**Calculated density, longitudinal speed of sound and Young's modulus for crystals that contain sodium**

This record gives calculated density, longitudinal speed of sound and Young's modulus for 12 crystals that contain sodium. The calculations were run in the unnamed code with PBE.

| crystal | structure | density (g/cm³) | longitudinal speed of sound (km/s) | Young's modulus (GPa) |
|---|---|---|---|---|
| NaReO4 | I4_1/a | 5.04 | 2.64 | 23.71 |
| Ba2NaCu2AgO4 | P-1 | 5.24 | 3.42 | 39.46 |
| BaNaCuO2 | C2/c | 4.70 | 3.60 | 33.44 |
| Na3Li5Se4 | P-43m | 2.69 | 3.98 | 27.34 |
| NaLi5MnCl8 | Immm | 2.24 | 4.48 | 36.51 |
| NaCl | rock salt | 2.10 | 4.51 | 35.65 |
| Na2MnFeF6 | C2/m | 3.56 | 4.71 | 51.04 |
| Na2FeCoF6 | C2/m | 3.77 | 4.79 | 58.52 |
| NaLi3H8Cl4O4 | C2/m | 1.73 | 4.82 | 31.57 |
| NaLiNb2O6 | R3 | 4.18 | 5.42 | 90.03 |
| NaMnO2 | C2/m | 4.02 | 6.22 | 134.96 |
| NaNbO3 | cubic perovskite | 4.33 | 8.59 | 260.79 |

The highest Young's modulus in the table belonged to NaNbO3, at 260.79 GPa, and the lowest to NaReO4, at 23.71 GPa. As a rule, where the longitudinal speed of sound was higher, the Young's modulus was higher too. The trend did not hold for NaLi3H8Cl4O4 compared with Ba2NaCu2AgO4. Although NaLi3H8Cl4O4 had the higher longitudinal speed of sound (4.82 km/s versus 3.42 km/s), its Young's modulus (31.57 GPa) was lower than that of Ba2NaCu2AgO4 (39.46 GPa).